The following 15 point defects in crystals that contain selenium are listed with their defect formation energy and gap between filled and empty levels, as calculated with PBE in the program Quantum ESPRESSO.

| crystal | crystal structure | defect | defect formation energy (eV) | gap between filled and empty levels (eV) |
|---|---|---|---|---|
| InCuSeS | R3m | Cu interstitial, cell of 29 atoms | 1.3 | 0.000 |
| SnSe2 | – | Se-on-Sn antisite, sheet, cell of 36 atoms | 2.0 | 0.771 |
| SnPb2SeS2 | P3m1 | Pb interstitial, cell of 25 atoms | 2.8 | 0.000 |
| Zn5SeS4 | I-4 | Se-on-S antisite, cell of 30 atoms | 0.3 | 1.781 |
| RuTeSe | Pmn2_1 | Se-on-Ru antisite, cell of 24 atoms | 3.0 | 0.072 |
| Sc4Te3Se3 | – | Se-on-Te antisite (3-fold site), sheet, cell of 20 atoms | −0.8 | 0.839 |
| GeSe2 | I-42d | Ge-on-Se antisite, cell of 24 atoms | 2.0 | 1.059 |
| Hg2SeS | P3m1 | Hg vacancy (next to 1 S and 3 Se), cell of 35 atoms | 2.0 | 0.000 |
| Ge4TeSe2S | R3m | Te interstitial, cell of 33 atoms | 1.9 | 0.371 |
| BiSbTe2Se | – | Sb-on-Bi antisite, sheet, cell of 35 atoms | 0.3 | 0.690 |
| Cd8TeSe7 | Cm | Cd vacancy (site 3 of 8), cell of 31 atoms | 3.0 | 0.000 |
| CsPt2Se3 | R-3m | Pt-on-Se antisite, cell of 24 atoms | 2.4 | 1.046 |
| Pd2TeSe3 | P2_1 | Pd vacancy (next to 4 Se), cell of 23 atoms | 1.9 | 0.000 |
| Al2GaInSe4 | – | Se vacancy (next to 2 Al and 1 Ga), sheet, cell of 31 atoms | 3.2 | 1.119 |
| MgZnTeSe | P3m1 | Mg-on-Zn antisite, cell of 36 atoms | −1.2 | 0.595 |

The gap between filled and empty levels does not follow the defect formation energy in any clear way for these crystals.

The energies assume neutral defects and take the pure elements as the source and sink of the exchanged atoms.